# Calculated outward shift of the neighbours, maximum gap near the Fermi level and defect formation energy of point defects in crystals that contain germanium

Using VASP and r2SCAN, we calculated the outward shift of the neighbours, maximum gap near the Fermi level and defect formation energy of 17 point defects in crystals that contain germanium, and the table that follows lists them for each crystal.

| crystal | crystal structure | defect | mean outward shift of neighbours (Å) | max. gap near the Fermi level (eV) | defect formation energy (eV) |
|---|---|---|---|---|---|
| Ge2Sn4Te3Se3 | P3m1 | Sn vacancy (site 2 of 4), cell of 35 atoms | 0.1 | 0.6 | 0.694 |
| Si3GeO8 | C2 | Si vacancy (site 2 of 2), cell of 23 atoms | -0.2 | 2.8 | 16.627 |
| Mg8SiGe3 | Pm-3m | Si-on-Ge antisite, cell of 24 atoms | 0.0 | 0.3 | 0.446 |
| Zn4GeSnO8 | F-43m | O vacancy (1-fold site), cell of 27 atoms | -0.1 | 1.3 | 3.782 |
| Zn4Si3GeN8 | P1 | Si vacancy (site 2 of 3), cell of 31 atoms | 0.3 | 1.7 | 10.879 |
| Si5GeN8 | Pm | Si vacancy (site 3 of 5), cell of 27 atoms | 0.1 | 2.9 | 11.934 |
| SiGe2SnO8 | P2 | O vacancy (next to 2 Ge and 1 Sn), cell of 23 atoms | -0.1 | 1.6 | 4.821 |
| Ge3N4 | P31c | Ge vacancy (site 1 of 2), cell of 27 atoms | 0.1 | 0.8 | 9.036 |
| Si5Ge3Sn2 | Cm | Si-on-Sn antisite (next to 2 Ge and 2 Si), cell of 30 atoms | -0.2 | 0.4 | -0.160 |
| GeC7 | P-43m | Ge-on-C antisite (next to 3 C and 1 Ge), cell of 64 atoms | 0.2 | 1.9 | 5.194 |
| GeSnTeSe | R3m | Te-on-Se antisite, cell of 28 atoms | 0.1 | 0.6 | 0.369 |
| HfGeSn2O8 | Imm2 | O vacancy (site 2 of 4), cell of 35 atoms | -0.1 | 1.9 | 4.817 |
| Ge2TeSe | Cm | Se-on-Te antisite (site 1 of 3), cell of 36 atoms | -0.1 | 0.4 | -0.306 |
| Si5Ge6Sn | Pm | Si-on-Ge antisite (site 6 of 6), cell of 24 atoms | 0.0 | 0.5 | 0.010 |
| Si3Ge3N8 | P-6 | N-on-Ge antisite, cell of 28 atoms | -0.2 | 0.8 | 7.768 |
| SiGeSn2O8 | Immm | O vacancy (next to 1 Ge, 1 Si and 1 Sn), cell of 23 atoms | -0.2 | 2.2 | 4.259 |
| Si4Ge | Imma | Si-on-Ge antisite, cell of 30 atoms | 0.0 | 0.7 | -0.044 |

Of all the crystals here, the Si vacancy in Si3GeO8 has the highest defect formation energy (16.627 eV), while the Se-on-Te antisite in Ge2TeSe has the lowest (-0.306 eV). As a rule, though not without exceptions, the crystals whose defect formation energy is higher are also those whose maximum gap near the Fermi level is larger.

You can see an exception in the Ge vacancy in Ge3N4 and the O vacancy in SiGeSn2O8: the Ge vacancy in Ge3N4 has the higher defect formation energy of the two, 9.036 eV compared with 4.259 eV, and still its maximum gap near the Fermi level (0.8 eV) is smaller than that of the O vacancy in SiGeSn2O8 (2.2 eV). Grouping the crystals gives the following means for the defect formation energy: 9.904 eV for the 4 that contain nitrogen, and 3.116 eV for the remainder.